# Crystals with the zinc-blende structure: volume per atom and density

The table below lists the volume per atom and density of 7 crystals with the zinc-blende structure, all calculated with SCAN in GPAW.

| crystal | volume per atom (Å³) | density (g/cm³) |
|---|---|---|
| InAs | 28.135 | 5.599 |
| ZnTe | 27.936 | 5.736 |
| MgS | 22.591 | 2.071 |
| CdO | 16.177 | 6.591 |
| InN | 15.482 | 6.909 |
| GaN | 11.708 | 5.938 |
| AlN | 10.438 | 3.260 |

Knowing the volume per atom of a crystal here tells you little about its density. Density is the mean atomic mass divided by the volume per atom. With mass in u and volume in Å³, multiply by 1.6605 to get g/cm³. Of the crystals in the table, InN has the highest density (6.909 g/cm³) and MgS the lowest density (2.071 g/cm³).